Calculated mean nearest-neighbour distance, density and formation energy of crystals that contain copper

Below are the mean nearest-neighbour distance, density and formation energy of 10 crystals that contain copper. They were calculated with r2SCAN. The program was the unnamed code. Mean atomic mass comes directly from the formula. The calculations do not produce it.

| crystal | mean nearest-neighbour distance (Å) | density (g/cm³) | mean atomic mass (u) | formation energy (eV/atom) |
|---|---|---|---|---|
| CuAg3 (Cu3Au type) | 2.8217 | 10.117 | 96.8 | 0.0877 |
| CaCu2Sn2 (I4/mmm) | 2.7443 | 6.302 | 80.9 | -0.3001 |
| CuSnSb (Pmn2_1) | 2.5926 | 7.402 | 101.3 | 0.0848 |
| Zn2CuPd (P4/mmm) | 2.5612 | 9.438 | 75.2 | -0.3295 |
| YCu5 (P6/mmm) | 2.5471 | 7.740 | 67.8 | -0.2000 |
| Ti3Cu7Mo3 (R3m) | 2.5054 | 8.335 | 67.4 | 0.0578 |
| CuAgRu2 (Pmmm) | 2.4542 | 10.962 | 93.4 | 0.5471 |
| Al4Ni5Cu7 (P-43m) | 2.4517 | 7.599 | 52.9 | -0.2923 |
| BeCu2GeTe2Se2 (C2) | 2.3749 | 5.639 | 77.7 | -0.3058 |
| MgCu4P2 (P4_2/mnm) | 2.3413 | 5.962 | 48.6 | -0.2628 |

Among these crystals, the mean nearest-neighbour distance is largest for CuAg3 (2.8217 Å). It is smallest for MgCu4P2 (2.3413 Å). The table shows a tendency. The mean atomic mass mostly grows with the mean nearest-neighbour distance. Zn2CuPd and CuAgRu2 go against this tendency. The mean nearest-neighbour distance of Zn2CuPd is larger, at 2.5612 Å against 2.4542 Å. Yet its mean atomic mass is lower, at 75.2 u against 93.4 u. CuAgRu2 and Al4Ni5Cu7 have nearly the same mean nearest-neighbour distance, 2.4542 Å and 2.4517 Å. Their mean atomic mass differs clearly, with 93.4 u against 52.9 u.